Bulk modulus and elastic constant C33 of crystals that contain aluminium

Here 14 crystals that contain aluminium are set side by side by their bulk modulus and elastic constant C33. Every value was computed with SevenNet-l3i5+D3(BJ) using SevenNet.

| crystal | bulk modulus (GPa) | C33 (GPa) |
|---|---|---|
| Zn2Al2Se5 (P-3m1) | 37.7 | 44.14 |
| Al2In3As3P2 (R3m) | 63.3 | 113.58 |
| RbHf2AlO6 (P4/mmm) | 151.7 | 382.91 |
| AlAsO3 (R3m) | 117.2 | 185.36 |
| Al4GaAsP4 (I-4) | 90.4 | 122.41 |
| AlInO3 (R3c) | 173.6 | 240.12 |
| LuAlGa2S6 (R3) | 87.1 | 128.30 |
| AlInO3 (R3m) | 184.9 | 303.57 |
| LaY2AlO6 (R3) | 148.9 | 215.15 |
| ScAlO3 (R3c) | 193.8 | 254.85 |
| ScAlGa2O6 (R3) | 199.8 | 297.93 |
| Sr2NbAlO6 (P4/mmm) | 168.2 | 231.35 |
| Zn2AlAgS4 (I-42m) | 76.3 | 91.56 |
| YScAl2O6 (P-3m1) | 185.6 | 281.80 |

In most cases, the crystals with the higher bulk modulus are also the ones with the higher elastic constant C33. Not every crystal follows suit. Although ScAlO3 exceeds RbHf2AlO6 in bulk modulus, with 193.8 GPa against 151.7 GPa, its elastic constant C33 of 254.85 GPa is lower than that of RbHf2AlO6, which is 382.91 GPa. The 9 crystals in the table that contain oxygen have a mean bulk modulus of 169.3 GPa, compared with 71.0 GPa for the rest. With a bulk modulus of 151.7 GPa for RbHf2AlO6 and 148.9 GPa for LaY2AlO6, the two crystals are nearly matched, but their elastic constant C33 is not, at 382.91 GPa and 215.15 GPa.